Crystals of space group P-6m2 that contain platinum: mean nearest-neighbour distance and density of states near the Fermi level

We ran PBE calculations in VASP 6.6.1 for 11 crystals of space group P-6m2 that contain platinum. The table shows the resulting mean nearest-neighbour distance and density of states near the Fermi level.

```
crystal     mean nearest-neighbour distance (Å)  DOS within 0.2 eV of the Fermi level (states/eV per atom)
LaPtSb                                   2.8990                                                       0.44
PdPt5                                    2.7603                                                       1.92
CdAu2Pt2Ge                               2.7207                                                       0.40
Pt2SeS                                   2.6236                                                       0.57
Pt4Si3Sn3                                2.6191                                                       0.33
Cu6PtRh                                  2.6024                                                       0.57
Pt4SiGe                                  2.5488                                                       0.45
PdPtRu2Si2                               2.5259                                                       0.66
Co2PdPtGe2                               2.5160                                                       0.72
Al3Cu3Pt2                                2.5010                                                       0.45
Al6NiPt                                  2.4843                                                       0.49
```

Density of states near the Fermi level and mean nearest-neighbour distance seem unrelated in this set of crystals. Neither follows the other in a clear way. Of all crystals in the table, PdPt5 has the highest density of states near the Fermi level (1.92 states/eV per atom). Pt4Si3Sn3 has the lowest density of states near the Fermi level (0.33 states/eV per atom). Group the crystals by whether they contain palladium. The 3 that do have a mean density of states near the Fermi level of 1.10 states/eV per atom. Those that do not have a mean of 0.46 states/eV per atom.